# Table of mean nearest-neighbour distance, minimum direct gap, surface energy and electron affinity for films with (110) faces

This data set lists the mean nearest-neighbour distance, minimum direct gap, surface energy and electron affinity of 7 films with (110) faces. All values were calculated with PBE in the unnamed plane-wave code.

| crystal | crystal structure | film | mean nearest-neighbour distance (Å) | minimum direct gap (eV) | surface energy (J/m²) | electron affinity (eV) |
|---|---|---|---|---|---|---|
| BaS(110) | rock salt | 9.1 Å | 3.03 | 2.3 | 0.6 | 1.694 |
| CsAu(110) | CsCl type | 9.3 Å | 3.74 | 1.7 | 0.1 | 2.435 |
| RbAu(110) | CsCl type | 11.9 Å | 3.57 | 1.0 | 0.1 | 2.651 |
| Ba2ZnMoO6(110) | Fm-3m | 11.6 Å | 2.10 | 2.0 | 0.7 | 3.483 |
| InAs(110) | zinc blende | 19.6 Å | 2.67 | 0.3 | 0.5 | 4.552 |
| InAgSe2(110) | I-42d | 8.8 Å | 2.59 | 1.0 | 0.3 | 4.588 |
| SnS2(110) | I-42d | 10.9 Å | 2.38 | 1.5 | 0.5 | 5.082 |

As a rule, though not without exception, a larger mean nearest-neighbour distance is accompanied by a lower surface energy in this set. One counter-example is BaS(110), whose mean nearest-neighbour distance of 3.03 Å is larger than the 2.59 Å of InAgSe2(110). Even so, its surface energy is higher, at 0.6 J/m² compared with 0.3 J/m². The values of mean nearest-neighbour distance span from 2.10 Å (Ba2ZnMoO6(110)) up to 3.74 Å (CsAu(110)).